For each of 18 point defects in crystals that contain silicon, the table gives the density of states near the Fermi level, outward shift of the neighbours and defect formation energy as calculated with PBEsol in the unnamed plane-wave code.

```json
[
  {"crystal": "TiTaSi4", "crystal structure": "Amm2", "defect": "Ti-on-Ta antisite, cell of 30 atoms", "DOS within 0.4 eV of the Fermi level (states/eV per atom)": 0.382, "mean outward shift of neighbours (Å)": -0.03, "defect formation energy (eV)": -1.0},
  {"crystal": "W4Si5Ge3", "crystal structure": "Cm", "defect": "Si-on-Ge antisite (site 1 of 3), cell of 36 atoms", "DOS within 0.4 eV of the Fermi level (states/eV per atom)": 0.175, "mean outward shift of neighbours (Å)": -0.02, "defect formation energy (eV)": -0.7},
  {"crystal": "Co3NiSi8", "crystal structure": "R-3m", "defect": "Co vacancy (site 1 of 2), cell of 35 atoms", "DOS within 0.4 eV of the Fermi level (states/eV per atom)": 0.246, "mean outward shift of neighbours (Å)": -0.07, "defect formation energy (eV)": 2.6},
  {"crystal": "Si3GeC2", "crystal structure": "Cmc2_1", "defect": "Ge-on-Si antisite (site 2 of 3), cell of 24 atoms", "DOS within 0.4 eV of the Fermi level (states/eV per atom)": 0.177, "mean outward shift of neighbours (Å)": 0.07, "defect formation energy (eV)": 0.8},
  {"crystal": "TiNbSi4", "crystal structure": "F222", "defect": "Si vacancy (10-fold site), cell of 35 atoms", "DOS within 0.4 eV of the Fermi level (states/eV per atom)": 0.350, "mean outward shift of neighbours (Å)": -0.03, "defect formation energy (eV)": 2.7},
  {"crystal": "CoNi3Si4", "crystal structure": "Pm", "defect": "Si-on-Ni antisite (site 3 of 3), cell of 32 atoms", "DOS within 0.4 eV of the Fermi level (states/eV per atom)": 0.319, "mean outward shift of neighbours (Å)": 0.04, "defect formation energy (eV)": 2.4},
  {"crystal": "SiSn9", "crystal structure": "R3m", "defect": "Sn vacancy (site 5 of 9), cell of 29 atoms", "DOS within 0.4 eV of the Fermi level (states/eV per atom)": 0.307, "mean outward shift of neighbours (Å)": -0.64, "defect formation energy (eV)": 1.6},
  {"crystal": "CoNiSi2", "crystal structure": "Pmc2_1", "defect": "Si vacancy (next to 4 Co, 2 Ni and 2 Si), cell of 31 atoms", "DOS within 0.4 eV of the Fermi level (states/eV per atom)": 0.437, "mean outward shift of neighbours (Å)": 0.00, "defect formation energy (eV)": 3.4},
  {"crystal": "Ti6SiGe2", "crystal structure": "P-62m", "defect": "Ti-on-Ge antisite, cell of 54 atoms", "DOS within 0.4 eV of the Fermi level (states/eV per atom)": 0.750, "mean outward shift of neighbours (Å)": 0.04, "defect formation energy (eV)": 3.2},
  {"crystal": "ZrTi3Si8", "crystal structure": "Amm2", "defect": "Si vacancy (next to 2 Si, 4 Ti and 2 Zr), cell of 35 atoms", "DOS within 0.4 eV of the Fermi level (states/eV per atom)": 0.306, "mean outward shift of neighbours (Å)": -0.06, "defect formation energy (eV)": 1.3},
  {"crystal": "ThTc2Si2", "crystal structure": "I4/mmm", "defect": "Si-on-Tc antisite, +1.6% biaxial strain in the (001) plane, cell of 25 atoms", "DOS within 0.4 eV of the Fermi level (states/eV per atom)": 0.763, "mean outward shift of neighbours (Å)": 0.09, "defect formation energy (eV)": 0.6},
  {"crystal": "Ni3PtSi4", "crystal structure": "Pm", "defect": "Si-on-Ni antisite (site 3 of 3), cell of 32 atoms", "DOS within 0.4 eV of the Fermi level (states/eV per atom)": 0.319, "mean outward shift of neighbours (Å)": 0.05, "defect formation energy (eV)": 2.8},
  {"crystal": "Mg2Pd3Si", "crystal structure": "R-3m", "defect": "Si vacancy, cell of 23 atoms", "DOS within 0.4 eV of the Fermi level (states/eV per atom)": 0.338, "mean outward shift of neighbours (Å)": 0.01, "defect formation energy (eV)": 2.7},
  {"crystal": "Ti2NbSi2", "crystal structure": "P4/mbm", "defect": "Si vacancy, cell of 29 atoms", "DOS within 0.4 eV of the Fermi level (states/eV per atom)": 0.643, "mean outward shift of neighbours (Å)": -0.01, "defect formation energy (eV)": 3.7},
  {"crystal": "Si8Ge5Sn", "crystal structure": "R3m", "defect": "Sn-on-Ge antisite (site 1 of 5), cell of 42 atoms", "DOS within 0.4 eV of the Fermi level (states/eV per atom)": 0.107, "mean outward shift of neighbours (Å)": 0.14, "defect formation energy (eV)": 0.4},
  {"crystal": "TaWSi4", "crystal structure": "Cmmm", "defect": "Ta-on-W antisite, cell of 36 atoms", "DOS within 0.4 eV of the Fermi level (states/eV per atom)": 0.243, "mean outward shift of neighbours (Å)": 0.02, "defect formation energy (eV)": -0.2},
  {"crystal": "ZrTiSi4", "crystal structure": "Amm2", "defect": "Si vacancy (site 3 of 4), cell of 29 atoms", "DOS within 0.4 eV of the Fermi level (states/eV per atom)": 0.302, "mean outward shift of neighbours (Å)": -0.02, "defect formation energy (eV)": 1.7},
  {"crystal": "PtSi", "crystal structure": "Pnma", "defect": "Pt vacancy, −2% biaxial strain in the (001) plane, cell of 31 atoms", "DOS within 0.4 eV of the Fermi level (states/eV per atom)": 0.248, "mean outward shift of neighbours (Å)": -0.10, "defect formation energy (eV)": 1.4}
]
```

No crystal in the table exceeds the Sn-on-Ge antisite in Si8Ge5Sn in outward shift of the neighbours (0.14 Å), and none falls below the Sn vacancy in SiSn9 (-0.64 Å). Sorting by density of states near the Fermi level does not bring the values of outward shift of the neighbours into any recognizable order.

The defects are neutral. Their energies refer to atoms exchanged with the pure elements.